This table holds formation energy and Young's modulus for 11 crystals that contain barium. The values come from MACE-MPA-0 calculations in MACE.

```
crystal                 formation energy (eV/atom)  Young's modulus (GPa)
Ba2HfNbO6 (R-3m)                            −3.206                  209.9
Ba4ZrTiSn2O12 (I4/mmm)                      −2.810                  208.9
BaSn2PbO6 (Fm-3m)                           −1.924                  197.0
Ba4ScTa2SbO12 (P4/mmm)                      −2.939                  176.7
BaSrPt10 (P6/mmm)                           −0.513                  164.3
BaSr5O6 (P-62m)                             −2.738                   99.2
KBa2Na3Sn2O8 (P1)                           −1.903                   75.1
Ba3AlO5 (I4/mcm)                            −2.717                   46.6
BaCuAgO2 (C2/c)                             −1.337                   42.6
BaPbSO6 (F-43m)                             −1.249                   37.1
CsBaI3 (Cmcm)                               −1.859                   12.2
```

Crystals with a higher formation energy mostly have a lower Young's modulus. One exception: BaSrPt10 has a higher formation energy than Ba3AlO5 (−0.513 eV/atom against −2.717 eV/atom), while its Young's modulus is higher (164.3 GPa against 46.6 GPa). BaSn2PbO6 and BaSr5O6 also deviate. The formation energy of BaSn2PbO6 is higher (−1.924 eV/atom against −2.738 eV/atom), but its Young's modulus, 197.0 GPa, is higher than the 99.2 GPa of BaSr5O6. BaSrPt10 has the highest formation energy in the table (−0.513 eV/atom), and Ba2HfNbO6 has the lowest (−3.206 eV/atom). BaSn2PbO6 and KBa2Na3Sn2O8 have nearly the same formation energy (−1.924 eV/atom and −1.903 eV/atom) but clearly different Young's modulus: 197.0 GPa against 75.1 GPa.